**Crystals of space group P-62m that contain boron: computed lattice parameter c and formation energy**

The following table holds the lattice parameter c and formation energy of 11 crystals of space group P-62m that contain boron. All values come from calculations with r2SCAN in the unnamed code.

| crystal | c (Å) | formation energy (eV/atom) |
|---|---|---|
| Ga2Ni6B | 2.74 | -0.29 |
| Ni6Si2B | 2.82 | -0.46 |
| Fe6Si2B | 2.94 | -0.27 |
| Fe6Ge2B | 2.98 | -0.10 |
| Ni6Sn2B | 3.06 | -0.13 |
| Ni6Pb2B | 3.18 | 0.08 |
| Ti6Ga2B | 3.24 | -0.50 |
| Ti6Si2B | 3.30 | -0.71 |
| Ta6Si2B | 3.35 | -0.48 |
| Ga6Si2B | 3.60 | 0.44 |
| Mg6Si2B | 3.71 | 0.03 |

In this table the formation energy and the lattice parameter c show no clear relation.